# Calculated change in volume per atom and distance to the site's neighbours of point defects in crystals that contain iron

This table covers 8 point defects in crystals that contain iron. Its columns give the change in volume per atom and distance to the site's neighbours, computed with PET-OMat-S using UPET 0.3.1.

| crystal | crystal structure | defect | change in volume (%) | mean distance to neighbours (Å) |
|---|---|---|---|---|
| Fe3C | Pnma | 12.5% B | 0.51 | 2.052 |
| FeNiB2 | I-4m2 | 25% Cu | 1.15 | 2.219 |
| AlFe3 | Fm-3m | Si-doped, cell of 32 atoms | -1.16 | 2.414 |
| Fe | bcc | 12.5% Li | 0.28 | 2.457 |
| HfFe2 | cubic Laves | 25% Mn | 0.23 | 2.462 |
| FeCo | P3m1 | 8.33% Ni | -0.10 | 2.487 |
| VFeBi | half-Heusler | W-doped, cell of 24 atoms | 0.67 | 2.540 |
| FeNiPt2 | P4/mmm | 25% Co | 0.36 | 2.660 |

The distance to the site's neighbours and the change in volume per atom do not track each other here. Knowing one tells you little about the other. FeNiB2 with 25% Cu has the largest change in volume per atom here, 1.15 %. Si-doped AlFe3 has the smallest, -1.16 %.